This table collects calculated formation energy, mean nearest-neighbour distance and density for 9 crystals that contain molybdenum. The calculations were carried out in MACE 0.3.16 with MACE-MPA-0. The mean atomic mass is fixed by the formula, so it is not one of the calculated results.

| crystal | structure | formation energy (eV/atom) | mean atomic mass (u) | mean nearest-neighbour distance (Å) | density (g/cm³) |
|---|---|---|---|---|---|
| VMoN2 | R-3m | -0.60 | 44 | 2.0957 | 7.7 |
| Ta3Mo3C4 | P3m1 | -0.31 | 88 | 2.1505 | 11.9 |
| GaMo4S8 | F-43m | -0.78 | 55 | 2.3381 | 5.0 |
| Mo3P | I-42m | -0.35 | 80 | 2.4616 | 9.3 |
| NbCo8Mo3 | P-4m2 | -0.01 | 71 | 2.4630 | 9.6 |
| Mo2SbS2 | P2_1/m | -0.53 | 76 | 2.4719 | 6.5 |
| MoSi2 | P6_222 | -0.48 | 51 | 2.5449 | 6.3 |
| Ir3Mo7 | P3m1 | 0.05 | 125 | 2.7265 | 13.6 |
| NbMo3 | P2/m | -0.07 | 95 | 2.7513 | 9.7 |

The formation energy is highest for Ir3Mo7, at 0.05 eV/atom, and lowest for GaMo4S8, at -0.78 eV/atom. There is a general tendency for the density to be higher where the formation energy is higher. NbCo8Mo3 and Ta3Mo3C4 are a case where the tendency fails, since NbCo8Mo3 has the higher formation energy (-0.01 eV/atom compared with -0.31 eV/atom) but a density that is lower (9.6 g/cm³ compared with 11.9 g/cm³). A further exception is found with MoSi2 and VMoN2. Here MoSi2 has the higher formation energy (-0.48 eV/atom against -0.60 eV/atom), yet its density is lower than that of VMoN2 (6.3 g/cm³ against 7.7 g/cm³).